In the table, 16 crystals of space group C2/m are listed together with their refractive index, bulk modulus, Debye temperature and Poisson's ratio, obtained from PBEsol calculations performed in VASP 6.6.1.

| crystal | long-wavelength refractive index | bulk modulus (GPa) | elastic Debye temperature (K) | Poisson's ratio |
|---|---|---|---|---|
| ScAl5N6 | 2.47 | 249.3 | 1089 | 0.191 |
| Sc2Al2InN5 | 2.81 | 209.6 | 780 | 0.227 |
| ScAlO3 | 1.95 | 163.4 | 695 | 0.294 |
| MgTiO3 | 2.13 | 159.2 | 644 | 0.312 |
| ScInN2 | 3.10 | 194.8 | 607 | 0.253 |
| ScGaO3 | 2.04 | 152.8 | 551 | 0.314 |
| ScGa2In3N6 | 3.12 | 195.7 | 551 | 0.274 |
| Mg2ZnC3N6 | 1.96 | 109.7 | 457 | 0.386 |
| Ca2BiSbO6 | 2.25 | 136.4 | 407 | 0.331 |
| Sc2AlAg3O6 | 2.48 | 145.9 | 404 | 0.356 |
| MgCd2C3N6 | 2.06 | 99.1 | 368 | 0.377 |
| Na3LuY2S6 | 2.33 | 49.7 | 342 | 0.230 |
| LaY2Cu3O6 | 2.24 | 121.2 | 330 | 0.379 |
| Sr2SiCN4 | 2.00 | 43.3 | 295 | 0.328 |
| KNa2N9 | 1.53 | 23.1 | 235 | 0.387 |
| K2NaN9 | 1.51 | 20.2 | 214 | 0.389 |

The refractive indices range from 1.51 for K2NaN9 to 3.12 for ScGa2In3N6. The bulk moduli roughly follow the refractive indices, with the higher bulk moduli found mostly among the crystals of higher refractive index.

This does not hold for Na3LuY2S6 compared with ScAlO3. With a higher refractive index, 2.33 versus 1.95, Na3LuY2S6 nonetheless has a lower bulk modulus, 49.7 GPa versus 163.4 GPa. Separating the 3 crystals that contain indium from the others gives mean refractive indices of 3.01 and 2.07, respectively. A comparison of ScAl5N6 and Sc2AlAg3O6 shows that a similar refractive index (2.47, 2.48) does not imply a similar bulk modulus (249.3 GPa, 145.9 GPa).